## Computed maximum atomic spin moment and density of states near the Fermi level for point defects in crystals that contain boron

Using r2SCAN in VASP, we calculated the maximum atomic spin moment and density of states near the Fermi level of 6 point defects in crystals that contain boron, and the results are listed below.

```
crystal,crystal structure,defect,max. spin moment of an atom (μB),DOS within 0.4 eV of the Fermi level (states/eV per atom)
Co2B,I4/mcm,25% P,1.3,0.77
Fe5SiB2,I4/mcm,"Ni-doped, cell of 32 atoms",2.5,0.54
Fe2B,I4/mcm,"Mn-doped, cell of 24 atoms",2.8,0.48
Fe6Ge2B,P-62m,"Pb-doped, cell of 27 atoms",2.6,0.48
MoB2,P6/mmm,"Cr-doped, cell of 24 atoms",2.8,0.48
TiCrB4,P6/mmm,25% C,2.9,0.30
```

At the top end of the density of states near the Fermi level range sits Co2B with 25% P with 0.77 states/eV per atom, and at the bottom end sits TiCrB4 with 25% C with 0.30 states/eV per atom. In most cases, the crystals with a higher density of states near the Fermi level show a smaller maximum atomic spin moment.